## Table of volume per atom, band gap and density for crystals of space group Imm2 that contain oxygen

The table lists the volume per atom, band gap and density of 16 crystals of space group Imm2 that contain oxygen, calculated with PBEsol in GPAW.

```
crystal    volume per atom (Å³)  band gap (eV)  density (g/cm³)
TiSiO4                   21.175           3.97             1.83
BaSrTi2O6                12.317           1.96             5.62
BaSn2PbO6                13.762           1.41             8.18
Cs3KAg4O4                25.297           1.48             5.11
BaSrPb2O6                15.204           0.41             8.03
SiCO4                    12.402           5.33             2.32
HfTiSn2O8                11.827           1.94             6.92
CaHfAl2O6                 9.972           4.10             6.14
CsK3Ag4O4                22.933           1.49             4.50
HfWGeSnO8                11.786           0.00             8.00
ZrHfTi2O8                11.479           2.36             5.95
SrCaZr2O6                13.278           3.72             5.08
HfWSi2O8                  9.842           0.15             7.68
KAlRu2O6                 10.636           0.00             5.69
SrCaTa2O6                12.628           0.00             7.70
ScTa2VO8                 11.397           0.00             7.11
```

Crystals with a higher density generally have a smaller band gap. Take CaHfAl2O6 and CsK3Ag4O4. The density of CaHfAl2O6 is higher, 6.14 g/cm³ against 4.50 g/cm³, but its band gap, 4.10 eV, is larger than that of CsK3Ag4O4, 1.49 eV.